This table lists the formation energy, density of states near the Fermi level, volume per atom and Fermi velocity of 7 crystals that contain nitrogen, as calculated with rVV10 in Quantum ESPRESSO 7.5.

```
crystal        formation energy (eV/atom)  DOS within 0.2 eV of the Fermi level (states/eV per atom)  volume per atom (Å³)  mean Fermi velocity (×10⁵ m/s)
NbVN2 (P3m1)                        −0.87                                                      0.574                 12.23                             2.6
VWN2 (P-6m2)                        −0.74                                                      0.527                  9.77                             4.1
NbAlN2 (P3m1)                       −0.98                                                      0.492                 12.39                             2.9
TiWN (P3m1)                         −0.76                                                      0.461                 12.46                             5.0
BSbN2 (P-6m2)                        1.44                                                      0.423                 12.59                             3.6
NbGaN2 (P3m1)                       −0.49                                                      0.418                 13.04                             3.7
BN (WC type)                         1.34                                                      0.228                  6.14                             8.4
```

Density of states near the Fermi level ranges from 0.228 states/eV per atom for BN to 0.574 states/eV per atom for NbVN2. In most cases, the crystals whose density of states near the Fermi level is higher have a lower formation energy. Compared with NbAlN2, NbVN2 has the higher density of states near the Fermi level (0.574 states/eV per atom against 0.492 states/eV per atom), yet its formation energy, at −0.87 eV/atom against −0.98 eV/atom, is higher. Close in density of states near the Fermi level (0.423 states/eV per atom and 0.418 states/eV per atom), BSbN2 and NbGaN2 are clearly apart in formation energy (1.44 eV/atom and −0.49 eV/atom).